For 9 crystals of the WC type we list here the basal-plane thermal expansion coefficient at 300 K and lattice parameter a, which were obtained from calculations with PBEsol, carried out in VASP.

| crystal | basal-plane thermal expansion coefficient at 300 K (×10⁻⁶/K) | a (Å) |
|---|---|---|
| TiSe | 9.67 | 3.37 |
| WP | 5.00 | 3.21 |
| MoP | 5.27 | 3.21 |
| LiMg | 24.24 | 3.10 |
| MgPt | 20.47 | 2.94 |
| AlAg | 21.34 | 2.92 |
| LiPd | 12.28 | 2.74 |
| CuIr | 6.98 | 2.66 |
| LiIr | 5.70 | 2.64 |

Of the crystals listed, TiSe has the largest lattice parameter a, 3.37 Å, and LiIr the smallest, at 2.64 Å. No clear connection between the lattice parameter a and the basal-plane thermal expansion coefficient at 300 K can be made out in this table.